**Indium-doped crystals that contain nitrogen: calculated change in volume per atom and distance to the site's neighbours**

This table gathers calculated values of change in volume per atom and distance to the site's neighbours for 8 indium-doped crystals that contain nitrogen. The calculations used LDA and were run in VASP 6.6.1.

| crystal | crystal structure | defect | change in volume (%) | mean distance to neighbours (Å) |
|---|---|---|---|---|
| MgGeN2 | Pna2_1 | In-doped, cell of 32 atoms | 2.65 | 2.179 |
| Nb3Ga3N8 | P-6 | In-doped, cell of 28 atoms | 2.16 | 2.096 |
| Si2GeN4 | R3m | In-doped, cell of 28 atoms | 4.64 | 2.098 |
| Ge3Sn3N8 | Pm | In-doped, cell of 28 atoms | 0.68 | 2.058 |
| ScAl2Ga3N6 | P3m1 | In-doped, cell of 36 atoms | 1.81 | 2.114 |
| Si3N4 | I-43d | In-doped, cell of 28 atoms | 4.51 | 2.051 |
| CrWMo2N4 | P-3m1 | In-doped, cell of 32 atoms | 2.92 | 2.198 |
| ZnSiN2 | P3m1 | In-doped, cell of 36 atoms | 2.08 | 2.067 |

The change in volume per atom does not follow the distance to the site's neighbours in any obvious way here. For In-doped Nb3Ga3N8 and In-doped Si2GeN4, the distance to the site's neighbours is almost the same (2.096 Å and 2.098 Å), while the change in volume per atom differs markedly (2.16 % and 4.64 %).